Using LAMMPS with MEAM, we calculated the surface energy and mean nearest-neighbour distance of 8 films with (001) faces. The table summarises these values.

```
crystal     crystal structure    film  surface energy (J/m²)  mean nearest-neighbour distance (Å)
Fe2Ni(001)             I4/mmm   5.5 Å                   2.47                                2.523
Ni2Pt(001)               P2/m   6.3 Å                   1.60                                2.506
PtMo(001)                Pmma  14.7 Å                   2.15                                2.721
NbC(001)            rock salt  13.5 Å                   2.46                                2.234
Cu(001)                   fcc  10.7 Å                   1.37                                2.526
AlPd8(001)             I4/mmm   5.8 Å                   1.75                                2.667
TiN(001)            rock salt  10.4 Å                   1.30                                2.079
Pd(001)                   fcc   7.9 Å                   1.73                                2.721
```

For this set of crystals, the mean nearest-neighbour distance and the surface energy vary without any clear link between them. The mean nearest-neighbour distance of Fe2Ni(001) (2.523 Å) is close to that of Cu(001) (2.526 Å). Their surface energy, however, is quite different, 2.47 J/m² for Fe2Ni(001) and 1.37 J/m² for Cu(001).